### Computed ionisation energy, minimum direct gap and electron affinity of single layers

Below are the ionisation energy, minimum direct gap and electron affinity of 8 single layers, all calculated with PBE in VASP. The crystal structures were relaxed with PBEsol before these calculations.

\begin{tabular}{lrrr}
\hline
crystal & ionisation energy (eV) & minimum direct gap (eV) & electron affinity (eV) \\
\hline
ZnSeO4 & 7.940 & 2.071 & 6.2 \\
GeSnSe4 & 5.698 & 0.421 & 5.4 \\
W2MoO6 & 6.406 & 1.756 & 5.2 \\
CoPS4 & 5.692 & 1.044 & 4.9 \\
SiP & 5.756 & 1.874 & 3.9 \\
W2MoS6 & 5.739 & 1.859 & 3.9 \\
NbSeSBr2 & 5.196 & 1.478 & 3.7 \\
W2MoSe6 & 5.143 & 1.615 & 3.5 \\
\hline
\end{tabular}

Broadly speaking, a crystal with a higher ionisation energy also has a larger electron affinity, but the pattern is not strict. Against this, SiP has a higher ionisation energy than GeSnSe4 (5.756 eV against 5.698 eV), while its electron affinity is smaller: 3.9 eV against 5.4 eV.